# Table of calculated maximum zone-centre phonon frequency without LO shift, minimum optical phonon frequency and density of states near the Fermi level: crystals that contain titanium

We calculate the maximum zone-centre phonon frequency without LO shift, minimum optical phonon frequency and density of states near the Fermi level of 9 crystals that contain titanium with LDA, using the unnamed plane-wave code, and collect the values in the table below.

```
crystal,"max. phonon at Γ, no LO shift (cm⁻¹)",min. optical phonon at Γ (cm⁻¹),DOS within 0.2 eV of the Fermi level (states/eV per atom)
TiAl2BiO6 (P4/mmm),956,-263.99,0.343
TiSnTeO2 (Pmm2),797,-152.91,0.091
LuTi2BiO6 (P4/mmm),759,-116.20,0.592
TiTa3C3 (R3m),711,72.47,0.491
TiPd (Pmma),254,75.66,1.160
Ti2CuRu (P2_1/m),308,96.74,0.824
Ba2TiRuO6 (P4/mmm),716,107.54,0.393
TiPt3 (Cu3Au type),182,108.28,0.434
Ti2Ga (P6_3/mmc),308,108.94,1.117
```

- The maximum zone-centre phonon frequency without LO shift ranges from 182 cm⁻¹ for TiPt3 to 956 cm⁻¹ for TiAl2BiO6.
- Ranking the crystals by maximum zone-centre phonon frequency without LO shift and by minimum optical phonon frequency gives broadly opposite orders, with a higher maximum zone-centre phonon frequency without LO shift usually meaning a lower minimum optical phonon frequency.
- The tendency does not hold between Ba2TiRuO6 and TiPd: the maximum zone-centre phonon frequency without LO shift is 716 cm⁻¹ for Ba2TiRuO6 and 254 cm⁻¹ for TiPd, but the minimum optical phonon frequency is 107.54 cm⁻¹ for Ba2TiRuO6 and 75.66 cm⁻¹ for TiPd, so Ba2TiRuO6 has the higher minimum optical phonon frequency.
- The 4 crystals that contain oxygen have a mean maximum zone-centre phonon frequency without LO shift of 807 cm⁻¹, the others a mean of 353 cm⁻¹.

Negative entries in the phonon table represent imaginary frequencies. Any such mode indicates that the structure, as given, is not stable.